Calculated mean nearest-neighbour distance and surface energy of films with (001) faces

The table below lists the mean nearest-neighbour distance and surface energy of 7 films with (001) faces, all calculated with SevenNet-l3i5 in SevenNet.

<table>
<tr><th>crystal</th><th>crystal structure</th><th>film</th><th>mean nearest-neighbour distance (Å)</th><th>surface energy (J/m²)</th></tr>
<tr><td>TaNO(001)</td><td>P2_1/c</td><td>7.7 Å</td><td>1.937</td><td>1.363</td></tr>
<tr><td>YNbO4(001)</td><td>P2/c</td><td>7.9 Å</td><td>1.964</td><td>0.783</td></tr>
<tr><td>CdSnO3(001)</td><td>C2/m</td><td>21.1 Å</td><td>2.085</td><td>0.836</td></tr>
<tr><td>Sr2CrO4(001)</td><td>I4/mmm</td><td>6.3 Å</td><td>2.135</td><td>0.520</td></tr>
<tr><td>Pd4S(001)</td><td>P-42_1c</td><td>8.3 Å</td><td>2.284</td><td>1.038</td></tr>
<tr><td>Ga3Os(001)</td><td>P4_2/mnm</td><td>6.7 Å</td><td>2.467</td><td>0.989</td></tr>
<tr><td>Al(001)</td><td>fcc</td><td>6.0 Å</td><td>2.856</td><td>0.880</td></tr>
</table>

Of all the crystals here, TaNO(001) has the highest surface energy (1.363 J/m²) and Sr2CrO4(001) the lowest (0.520 J/m²). There is no clear trend linking mean nearest-neighbour distance and surface energy among these crystals. A similar mean nearest-neighbour distance does not guarantee a similar surface energy. TaNO(001) and YNbO4(001) are close in mean nearest-neighbour distance (1.937 Å and 1.964 Å) yet differ clearly in surface energy (1.363 J/m² and 0.783 J/m²).